Properties of crystals with the half-Heusler structure: elastic constant C12, Poisson's ratio and lattice parameter a

Calculations with PET-OMat-S in UPET 0.3.1 supplied the elastic constant C12, Poisson's ratio and lattice parameter a shown below for 17 crystals with the half-Heusler structure.

```
crystal  C12 (GPa)  Poisson's ratio   a (Å)
LiMgSn          35            0.372  6.4030
LiHgAs          35            0.301  6.3940
YbNiSb          48            0.235  6.2748
HfNiPb          67            0.266  6.2020
ZrCoAs          72            0.241  5.8362
ScPtSb          81            0.295  6.3900
MnAuSi          89            0.387  6.0084
HfAlPd          93            0.455  6.1979
HfGaAu         100            0.324  6.2645
ZrCoP          104            0.282  5.6912
CuAgPt         105            0.416  5.8926
MnCoAs         108            0.331  5.5156
ZrPtGe         113            0.322  6.2043
VFeP           129            0.253  5.3309
TaIrSn         142            0.337  6.2289
VIrSi          143            0.318  5.7503
NiMoSi         147            0.439  5.5861
```

No crystal in the table exceeds the lattice parameter a of LiMgSn, which is 6.4030 Å, and none falls below that of VFeP, which is 5.3309 Å. Crystals with a larger lattice parameter a tend to have a lower elastic constant C12, although the relation is not strict. Compared with ZrCoAs, TaIrSn has the larger lattice parameter a (6.2289 Å against 5.8362 Å) and yet the higher elastic constant C12 (142 GPa against 72 GPa). Crystals that contain cobalt, 3 in number, show a mean lattice parameter a of 5.6810 Å, compared with 6.0805 Å for the rest.